# Minimum direct gap and effective electron mass calculated for crystals that contain indium

We calculated the minimum direct gap and effective electron mass of 9 crystals that contain indium with r2SCAN, using GPAW, and collect the results in the table below. Prior to these calculations, the crystal structures were relaxed with LDA. The column for the mean atomic mass contains values derived from the chemical formulae, not from the calculations.

\begin{tabular}{lrrr}
\hline
crystal & minimum direct gap (eV) & mean atomic mass (u) & electron mass (mₑ) \\
\hline
Al2In2SbAs3 (Pm) & 0.976 & 79 & 0.09 \\
InCdS2Cl (P2/m) & 1.372 & 65 & 0.22 \\
In2AsP (Pmn2\_1) & 0.696 & 84 & 0.05 \\
AlGa2InS6 (R3) & 1.918 & 47 & 0.15 \\
Ga5InAs3P3 (P3m1) & 0.684 & 65 & 0.18 \\
Al3InN4 (Pm-3m) & 4.199 & 31 & 0.36 \\
AlGaIn2O6 (R3) & 3.220 & 42 & 0.26 \\
Al2In2As3P (Pm) & 1.401 & 67 & 0.21 \\
Al3In3As5P (P3m1) & 1.164 & 69 & 0.10 \\
\hline
\end{tabular}

Values of the effective electron mass span the interval between 0.05 mₑ, found for In2AsP, and 0.36 mₑ, found for Al3InN4. The effective electron mass and the mean atomic mass are inversely correlated: where the effective electron mass is larger, the mean atomic mass is usually lower.

For Al2In2As3P and AlGa2InS6 the trend is reversed: Al2In2As3P has the larger effective electron mass of the two (0.21 mₑ against 0.15 mₑ), while its mean atomic mass is higher (67 u against 47 u). Averaged over the 5 crystals that contain arsenic, the effective electron mass is 0.13 mₑ, against 0.25 mₑ for the others.